For 11 crystals of space group P-6m2 that contain nitrogen, the table gives the Debye temperature and Young's modulus. These are calculated values, obtained with PET-MAD-S 1.6 in UPET 0.3.1.

| crystal | elastic Debye temperature (K) | Young's modulus (GPa) |
|---|---|---|
| Sc2AgSnN4 | 396 | 123 |
| ScV2IN2 | 473 | 181 |
| Hf2WMoN4 | 520 | 403 |
| Zr4AlSiN2 | 521 | 227 |
| Nb4AlSiN2 | 537 | 264 |
| Ta2MoN3 | 537 | 415 |
| HfMo2N3 | 594 | 421 |
| VWN2 | 616 | 450 |
| ZrHfNb2N4 | 637 | 428 |
| TaNbVN3 | 725 | 543 |
| TiNb2MoN4 | 767 | 479 |

By and large, the Debye temperature and the Young's modulus rise together here: where the Debye temperature is higher, the Young's modulus is usually higher too. A case that breaks the pattern is Zr4AlSiN2. Its Debye temperature of 521 K is higher than the 520 K of Hf2WMoN4, and yet its Young's modulus, at 227 GPa, is lower than the 403 GPa of Hf2WMoN4.